### Elastic constant C44, Debye temperature and Young's modulus of crystals of space group P-4m2

All values in the table are calculated. They cover the elastic constant C44, Debye temperature and Young's modulus of 15 crystals of space group P-4m2 and come from PET-OMAD-S runs in UPET 0.3.1.

| crystal | C44 (GPa) | elastic Debye temperature (K) | Young's modulus (GPa) |
|---|---|---|---|
| KNaHgTe2 | 4.8 | 112.62 | 16 |
| In3CuSb2Se2 | 24.8 | 192.01 | 48 |
| In3CuSb2Te2 | 26.4 | 190.16 | 51 |
| In3CuSb2S2 | 24.3 | 209.07 | 52 |
| SiPb2C | 34.1 | 218.02 | 74 |
| AlGa2InAs4 | 41.8 | 288.88 | 81 |
| Ga3InAs4 | 41.7 | 279.15 | 81 |
| Al2Ga2SbAs3 | 43.6 | 307.23 | 84 |
| Ga4SbP2N | 49.8 | 341.69 | 101 |
| SiGe3 | 53.0 | 357.60 | 106 |
| Ni2NF | 35.2 | 419.98 | 124 |
| Al2PN | 78.4 | 658.69 | 168 |
| Hf3WO8 | 51.3 | 443.82 | 247 |
| GaAlN2 | 150.4 | 707.66 | 269 |
| TaAl2W5 | 94.8 | 367.18 | 302 |

In most cases a crystal with a higher Young's modulus also has a higher elastic constant C44. Compare Ni2NF and Al2Ga2SbAs3: 124 GPa against 84 GPa for the Young's modulus, but 35.2 GPa against 43.6 GPa for the elastic constant C44, so the elastic constant C44 of Ni2NF is lower despite its higher Young's modulus. The elastic constant C44 increases step by step along In3CuSb2S2 24.3 GPa, In3CuSb2Se2 24.8 GPa, In3CuSb2Te2 26.4 GPa, in which only one element changes down its group. The elastic constant C44 ranges from 4.8 GPa for KNaHgTe2 to 150.4 GPa for GaAlN2. The mean elastic constant C44 is 81.8 GPa for the 5 crystals that contain aluminium and 34.5 GPa for the others.